**Band gaps across crystals of space group Pmn2_1**

Table of band gaps for 10 crystals of space group Pmn2_1. The calculations were done in VASP with r2SCAN. The structures used here were relaxed with LDA first. Mean atomic mass comes straight from the formula, not from the calculations.

```json
[
  {"crystal": "IrSbS", "mean atomic mass (u)": 115.3, "band gap (eV)": 0.813},
  {"crystal": "NbIrS", "mean atomic mass (u)": 105.7, "band gap (eV)": 0.551},
  {"crystal": "InPd2As", "mean atomic mass (u)": 100.6, "band gap (eV)": 0.000},
  {"crystal": "PdPtSi2", "mean atomic mass (u)": 89.4, "band gap (eV)": 0.000},
  {"crystal": "HfWO5", "mean atomic mass (u)": 63.2, "band gap (eV)": 1.010},
  {"crystal": "NiPdSi2", "mean atomic mass (u)": 55.3, "band gap (eV)": 0.000},
  {"crystal": "Ti2Ni2SiGe", "mean atomic mass (u)": 52.3, "band gap (eV)": 0.000},
  {"crystal": "TaNbO5", "mean atomic mass (u)": 50.6, "band gap (eV)": 2.437},
  {"crystal": "CoNiSi2", "mean atomic mass (u)": 43.4, "band gap (eV)": 0.000},
  {"crystal": "SiGeO4", "mean atomic mass (u)": 27.5, "band gap (eV)": 4.021}
]
```

Mean band gap: 2.489 eV for the 3 crystals that contain oxygen, 0.195 eV for all others. We see no clear connection between band gap and mean atomic mass for these crystals.